# The work function and density of states near the Fermi level of films with (11-20) faces from calculation

The table below lists the work function and density of states near the Fermi level of 12 films with (11-20) faces, all calculated with WC in SIESTA 5.4.2. Before these calculations, the structures had been relaxed with another method, PBE.

| crystal | crystal structure | film | work function (eV) | DOS within 0.2 eV of the Fermi level (states/eV per atom) |
|---|---|---|---|---|
| ScVC2(11-20) | R-3m | 6.1 Å | 3.20 | 0.25 |
| SrAu2(11-20) | P6/mmm | 9.6 Å | 3.34 | 0.30 |
| ZrHfN2(11-20) | P-6m2 | 9.5 Å | 3.22 | 0.50 |
| TaN(11-20) | WC type | 8.9 Å | 4.21 | 0.52 |
| CoNi2Si6(11-20) | P-3m1 | 5.7 Å | 4.89 | 0.53 |
| BaNa9(11-20) | P-6m2 | 3.9 Å | 1.98 | 0.53 |
| PdBi(11-20) | NiAs type | 8.6 Å | 4.25 | 0.54 |
| ZnCo3Si5(11-20) | P3m1 | 7.6 Å | 4.46 | 0.55 |
| AgSnTeSe(11-20) | R3m | 4.2 Å | 4.98 | 0.61 |
| Mn2BiSb(11-20) | P-6m2 | 4.2 Å | 4.37 | 0.64 |
| TaCu(11-20) | R-3m | 9.8 Å | 3.49 | 0.79 |
| Fe2TeSe(11-20) | P-6m2 | 8.0 Å | 5.00 | 1.30 |

If you sort the table by work function, you will find that a larger work function generally means a higher density of states near the Fermi level. Not every pair follows this pattern. Compare CoNi2Si6(11-20) and TaCu(11-20): CoNi2Si6(11-20) has the larger work function, 4.89 eV to 3.49 eV, and still its density of states near the Fermi level, 0.53 states/eV per atom, is lower than the 0.79 states/eV per atom of TaCu(11-20). Of all the crystals in the table, Fe2TeSe(11-20) has the highest density of states near the Fermi level, at 1.30 states/eV per atom, and ScVC2(11-20) the lowest density of states near the Fermi level, at 0.25 states/eV per atom.